The table below lists the ionisation energy, minimum direct gap and electron affinity of 7 films that contain tellurium, as calculated with vdW-DF-cx in SIESTA. These calculations were based on structures that had earlier been relaxed with PBE.

| crystal | crystal structure | film | ionisation energy (eV) | minimum direct gap (eV) | electron affinity (eV) |
|---|---|---|---|---|---|
| Li2Te(111) | antifluorite | 11.3 Å | 4.539 | 3.32 | 1.2 |
| MgTe(10-10) | P6_3mc | 4.0 Å | 5.581 | 2.98 | 2.7 |
| MgZn2Te3(11-20) | P3m1 | 4.4 Å | 5.585 | 2.84 | 2.7 |
| RbKLa2Te4(010) | C2/m | 4.7 Å | 4.819 | 2.39 | 2.4 |
| ZnBe3Te2S2(11-20) | R3m | 5.8 Å | 5.672 | 1.44 | 4.2 |
| Pb5Te4Se(100) | C2/m | 6.6 Å | 4.493 | 0.60 | 3.9 |
| HfGeTe4(110) | Cmc2_1 | 11.5 Å | 4.742 | 0.56 | 4.2 |

The table showed a tendency for the minimum direct gap to be smaller in crystals where the electron affinity was larger. Compared with RbKLa2Te4(010), MgTe(10-10) had a larger electron affinity, 2.7 eV against 2.4 eV, and yet a larger minimum direct gap, 2.98 eV against 2.39 eV, contrary to the tendency.